For 9 crystals of three elements, the mean nearest-neighbour distance and formation energy were computed with r2SCAN. The program used was VASP. The table summarises the results. The mean atomic mass given in the table is not a result of the calculations. It follows directly from the chemical formula.

| crystal | mean atomic mass (u) | mean nearest-neighbour distance (Å) | formation energy (eV/atom) |
|---|---|---|---|
| TiAu3Pt5 (Imm2) | 179 | 2.748 | -0.3355 |
| Y3TlC (Pm-3m) | 97 | 2.658 | -0.6911 |
| Mg3Cd3As4 (P-43m) | 71 | 2.689 | -0.3248 |
| Na2Ag4S3 (C2/m) | 64 | 2.579 | -0.5277 |
| ZrTi3Si4 (Pmc2_1) | 43 | 2.508 | -0.8218 |
| Zr3TiO8 (P-43m) | 37 | 2.003 | -3.6752 |
| PdCN2 (P6_3/mmc) | 37 | 1.482 | 0.3736 |
| Ti3CN2 (I4/mmm) | 31 | 2.121 | -1.6965 |
| Na2ClF (P4/mmm) | 25 | 2.592 | -2.3930 |

Among these crystals, the mean nearest-neighbour distance is largest for TiAu3Pt5 and smallest for PdCN2, with values of 2.748 Å and 1.482 Å respectively. The table suggests a connection between mean atomic mass and mean nearest-neighbour distance. Crystals with a higher mean atomic mass usually show a larger mean nearest-neighbour distance as well. The tendency does not hold for every pair. Compare Zr3TiO8 and Na2ClF: Zr3TiO8 has the higher mean atomic mass (37 u against 25 u), while its mean nearest-neighbour distance is smaller (2.003 Å against 2.592 Å).